Computed densities of states near the Fermi level for crystals that contain gold

For 7 crystals that contain gold, the densities of states near the Fermi level were calculated with LDA. The calculations were performed with GPAW 26.7.0 with local orbitals, and the results are collected in the table. Prior to these calculations, all structures had been relaxed with PBE+D3(BJ). Unlike the other columns, the mean atomic mass is not obtained from the calculations but from the formula of each crystal.

```
crystal  structure  DOS within 0.2 eV of the Fermi level (states/eV per atom)  mean atomic mass (u)
AuBiTe2       P3m1                                                       0.30                165.29
AuBiSe2       P3m1                                                       0.27                140.97
AuBiS2        P3m1                                                       0.26                117.52
ScAuH4        Cmmm                                                       0.14                 40.99
InAuH4        Cmmm                                                       0.08                 52.64
AlAuH4        Cmmm                                                       0.06                 38.00
GaAuH4        Cmmm                                                       0.04                 45.12
```

- Of the crystals listed, AuBiTe2 has the highest density of states near the Fermi level (0.30 states/eV per atom) and GaAuH4 the lowest density of states near the Fermi level (0.04 states/eV per atom).
- The densities of states near the Fermi level and mean atomic masses in the table are broadly correlated: crystals with a higher density of states near the Fermi level mostly show a higher mean atomic mass.
- An exception to this trend is ScAuH4: its density of states near the Fermi level is higher than that of InAuH4 (0.14 states/eV per atom vs 0.08 states/eV per atom), yet its mean atomic mass is lower (40.99 u vs 52.64 u).